A table of outward shift of the neighbours and maximum shift of a host atom for point defects in crystals that contain zinc

What we had here were 14 point defects in crystals that contain zinc, and for each of them we calculated the outward shift of the neighbours and maximum shift of a host atom with MACE-MPA-0, using MACE.

```
crystal    crystal structure                                                                        defect  mean outward shift of neighbours (Å)  max. shift of a host atom (Å)
Zn3BN3                P4/mmm                                     N vacancy (6-fold site), cell of 27 atoms                                −0.120                          0.396
Zn2TeS                   R3m                                           Zn-on-Te antisite, cell of 28 atoms                                −0.014                          0.088
Mg2Zn3O5                  Cm                             Mg-on-Zn antisite (site 1 of 3), cell of 30 atoms                                −0.020                          0.023
Mg3ZnO4                 R-3m                                    Mg vacancy (site 2 of 2), cell of 31 atoms                                 0.113                          0.114
Mg4ZnO5                 C2/m                           O vacancy (next to 5 Mg and 1 Zn), cell of 29 atoms                                −0.024                          0.459
MgZn7O8                   Cm                                     O vacancy (site 3 of 6), cell of 31 atoms                                −0.181                          0.305
MgZn3O4                 P3m1                                     O vacancy (site 3 of 4), cell of 31 atoms                                −0.103                          0.329
ZnTe                   I-4m2  Te-on-Zn antisite, −1.2% biaxial strain in the (001) plane, cell of 32 atoms                                 0.268                          0.400
Zn2HgS3               P6_3mc                                    Zn vacancy (site 1 of 2), cell of 35 atoms                                 0.017                          0.183
MgZn3S4                 P3m1                                                  Mg vacancy, cell of 31 atoms                                −0.037                          0.074
ZnGa4CdO8              F-43m                                           Cd-on-Ga antisite, cell of 28 atoms                                 0.208                          0.275
Zn2SiGeN4                 Pc                                    Zn vacancy (site 1 of 2), cell of 31 atoms                                 0.140                          0.180
MgZn2O3               Cmc2_1                           O vacancy (next to 3 Mg and 1 Zn), cell of 23 atoms                                −0.099                          0.336
VZn3              Cu3Au type                                            Zn-on-V antisite, cell of 32 atoms                                 0.014                          0.014
```

Of all the crystals, the O vacancy in Mg4ZnO5 had the largest maximum shift of a host atom, 0.459 Å, and the Zn-on-V antisite in VZn3 had the smallest maximum shift of a host atom, 0.014 Å. Put side by side, outward shift of the neighbours and maximum shift of a host atom showed no clear relation for these crystals. Among the 3 crystals that contain sulfur, the average maximum shift of a host atom was 0.115 Å, against 0.257 Å among all the others.